### The ionisation energy, band gap and electron affinity of single layers

Each of the 12 single layers in this table comes with its ionisation energy, band gap and electron affinity, as calculated with WC in GPAW. The atomic positions and cell shapes come from an earlier relaxation with PBEsol.

```
crystal,ionisation energy (eV),band gap (eV),electron affinity (eV)
CdBiClO2,6.65,3.219,3.432
GeO,5.58,2.090,3.485
MnCdCl4,6.23,2.074,4.159
MnCdBr4,5.90,1.800,4.096
In2SeS,6.16,1.738,4.427
CrBr3,6.13,1.606,4.526
PbS,4.41,1.486,2.923
CdBiS2Cl,5.83,1.196,4.631
ZrHfP2ICl,5.57,1.079,4.492
Ge2SeS,4.54,1.055,3.482
CdBiSe2Cl,5.61,0.724,4.891
CrClO,5.55,0.710,4.844
```

- Crystals with a higher ionisation energy tend to have a larger band gap as well, though not in every case.
- Compare CrBr3 with GeO. CrBr3 has a higher ionisation energy, 6.13 eV against 5.58 eV, and still its band gap, at 1.606 eV, is smaller than that of GeO, at 2.090 eV.
- No crystal in the table exceeds the band gap of CdBiClO2, at 3.219 eV, and none falls below that of CrClO, at 0.710 eV.